## Calculated band gaps of crystals that contain aluminium

I've put the band gaps of 16 crystals that contain aluminium into the table below. The figures come from LDA calculations run in GPAW 26.7.0. For the geometries, I used structures that had been relaxed with PBE beforehand. I worked out the mean atomic mass from each formula, so it isn't a product of the calculations.

```
crystal         structure  band gap (eV)  mean atomic mass (u)
Ta3AlC2          P6_3/mmc           0.00                    99
AlAu               P2_1/m           0.00                   112
AlGa5AsN5              Cm           0.00                    43
YAl2          cubic Laves           0.00                    48
TiAl2PbO6             R32           0.88                    41
AlBi3O6                Cm           1.35                    75
GaAlP2              F-43m           1.43                    40
Mg2Al3InS8           R-3m           1.58                    36
Al2Ga3InN6             Cm           1.74                    38
Zn2Al2GaInO8           Pm           1.77                    36
AlIn2BO6              R32           1.85                    36
Al2GaInSiO8            Cm           2.12                    30
ScAlGa2O6              Cm           2.63                    31
LuAl2BiO6              R3           2.88                    53
YScAl2O6            P-3m1           3.74                    28
AlN              wurtzite           4.05                    20
```

On the whole, crystals with a higher mean atomic mass have a smaller band gap, though not without exceptions. The trend breaks down for LuAl2BiO6 and Mg2Al3InS8. Although LuAl2BiO6 has the higher mean atomic mass of the two (53 u and 36 u), its band gap is larger than that of Mg2Al3InS8 (2.88 eV and 1.58 eV). Likewise, AlBi3O6 has a mean atomic mass of 75 u and AlGa5AsN5 one of 43 u, so the mean atomic mass of AlBi3O6 is higher. Even so, the band gap of AlBi3O6 (1.35 eV) is larger than that of AlGa5AsN5 (0.00 eV).